# Results for crystals of three elements: volume per atom and density

Here we collect volume per atom and density of 13 crystals of three elements, each value calculated with PET-OMat-S using UPET.

| crystal | structure | volume per atom (Å³) | density (g/cm³) |
|---|---|---|---|
| Sn6SbAs3 | R-3m | 32.69 | 5.38 |
| Na3GdBr6 | R3 | 32.49 | 3.61 |
| SrCa3Si8 | C222 | 21.48 | 2.79 |
| SnSiO4 | P6_3 | 19.84 | 2.94 |
| MgSnO2 | Imma | 17.48 | 4.16 |
| TiTa3Si4 | Pm-3m | 16.98 | 8.59 |
| Ga2PN | P3m1 | 16.12 | 4.75 |
| ScTaV4 | F-43m | 15.79 | 7.53 |
| VIr2W | Imma | 14.65 | 17.55 |
| Al9Co4Ni2 | R3 | 13.71 | 4.81 |
| LuAsO4 | I4_1/amd | 12.84 | 6.76 |
| MgCu3O4 | Amm2 | 12.37 | 4.68 |
| BeAl2C2 | P-3m1 | 9.96 | 2.90 |

For this set, knowing the volume per atom tells us little about the density. A crystal's density equals its mean atomic mass divided by its volume per atom. Taking the mass in u and the volume in Å³, a factor of 1.6605 yields the density in g/cm³.